The formation energy and volume per atom of crystals of three elements

For 9 crystals of three elements I calculated the formation energy and volume per atom with PET-OMat-S, using UPET 0.3.1, and the following table sets out the results.

```
crystal            formation energy (eV/atom)  volume per atom (Å³)
K6ZnSe4 (P6_3mc)                        -1.09                 33.38
TiSiGe (Fdd2)                           -0.46                 15.17
BaCa2Sb2 (Cmc2_1)                       -1.03                 37.11
TaSi7C8 (P3m1)                          -0.16                 10.96
Si3Ge3C2 (P3m1)                          0.44                 15.70
CoAsP (P2_1)                            -0.39                 14.42
Mg2Hg3Pt3 (Pm)                          -0.29                 19.41
AlNi6Pd (P4/mmm)                        -0.19                 11.61
Zn8SeS7 (P3m1)                          -0.80                 20.61
```

Of the crystals in the table, BaCa2Sb2 has the largest volume per atom (37.11 Å³) and TaSi7C8 the smallest (10.96 Å³). If I compare two crystals from the table, the one with the higher formation energy more often than not has the smaller volume per atom. Compare Si3Ge3C2 and CoAsP. The formation energy is 0.44 eV/atom for Si3Ge3C2 and -0.39 eV/atom for CoAsP, the volume per atom 15.70 Å³ and 14.42 Å³. Here the crystal with the higher formation energy has the larger volume per atom, contrary to the trend. Mg2Hg3Pt3 and TiSiGe break the tendency too. I get a higher formation energy for Mg2Hg3Pt3 (-0.29 eV/atom, compared with -0.46 eV/atom for TiSiGe), but the volume per atom of Mg2Hg3Pt3 is larger, at 19.41 Å³ compared with 15.17 Å³. The mean volume per atom is 13.94 Å³ for the 3 crystals that contain silicon and 22.76 Å³ for all others.